Below are the Young's modulus, longitudinal speed of sound, Debye temperature and Poisson's ratio of 12 crystals that contain oxygen. Every value was computed with MACE-MPA-0 using MACE 0.3.16.

```
crystal      structure  Young's modulus (GPa)  longitudinal speed of sound (km/s)  elastic Debye temperature (K)  Poisson's ratio
MgSiO3             R32                    295                                 9.8                         893.19            0.260
ScPO4             Cmmm                    310                                 9.7                         863.74            0.251
ScGa3B4O12         R32                    174                                 7.9                         616.96            0.333
La4Al3GaO12        R-3                    249                                 6.9                         568.39            0.277
LaNd3Zr4O14       R-3m                    218                                 6.8                         509.61            0.281
TaAg2SbO6          R-3                    188                                 5.6                         426.24            0.302
AlGa7C2O8           P1                    107                                 5.5                         423.34            0.280
KYSO              P2/m                     86                                 5.5                         384.92            0.218
SrRu2PbO6        Fm-3m                    135                                 5.5                         363.80            0.363
BaSrLaRuO6          R3                    108                                 5.3                         347.34            0.343
K2Y2SO3             Pm                     77                                 5.2                         358.72            0.270
MgZn3Cd4O8          P1                     77                                 5.0                         305.51            0.378
```

Crystals with a higher Young's modulus mostly show a higher longitudinal speed of sound as well, with some exceptions. One exception is LaNd3Zr4O14 against ScGa3B4O12: LaNd3Zr4O14 has the higher Young's modulus (218 GPa against 174 GPa), yet its longitudinal speed of sound is lower, at 6.8 km/s compared with 7.9 km/s. Bear in mind that such calculations cannot tell us whether each of these crystals can be made, and some exist only on paper.